Calculated defect formation energy and density of states near the Fermi level of aluminium vacancies

The following table brings together 6 aluminium vacancies, with defect formation energy and density of states near the Fermi level for each, as calculated with r2SCAN in the program VASP 6.6.1.

```
crystal  crystal structure                                                      defect  defect formation energy (eV)  DOS within 0.4 eV of the Fermi level (states/eV per atom)
TiTaAl2             P4/mmm                                Al vacancy, cell of 31 atoms                         3.122                                                       0.60
TiAl3               I4/mmm                  Al vacancy (site 2 of 2), cell of 35 atoms                         2.781                                                       0.48
TiAl6Mo               C2/m  Al vacancy (next to 8 Al, 1 Mo and 3 Ti), cell of 23 atoms                         2.438                                                       0.37
LaYAl6               P-6m2                  Al vacancy (site 1 of 2), cell of 47 atoms                         1.663                                                       0.35
ThLuAl6              P-6m2                 Al vacancy (12-fold site), cell of 23 atoms                         1.712                                                       0.34
Al5Mo                 R-3c       Al vacancy (next to 10 Al and 2 Mo), cell of 35 atoms                         0.902                                                       0.20
```

There is a general trend linking the two properties. Crystals whose density of states near the Fermi level is higher mostly have a defect formation energy that is higher too. Not every crystal follows suit. Although the Al vacancy in LaYAl6 exceeds the Al vacancy in ThLuAl6 in density of states near the Fermi level, with 0.35 states/eV per atom against 0.34 states/eV per atom, its defect formation energy of 1.663 eV is lower than that of the Al vacancy in ThLuAl6, which is 1.712 eV. The 3 crystals in the table that contain titanium have a mean defect formation energy of 2.780 eV, compared with 1.426 eV for the rest. The defect energies assume neutral defects and atoms that are exchanged with the pure elements.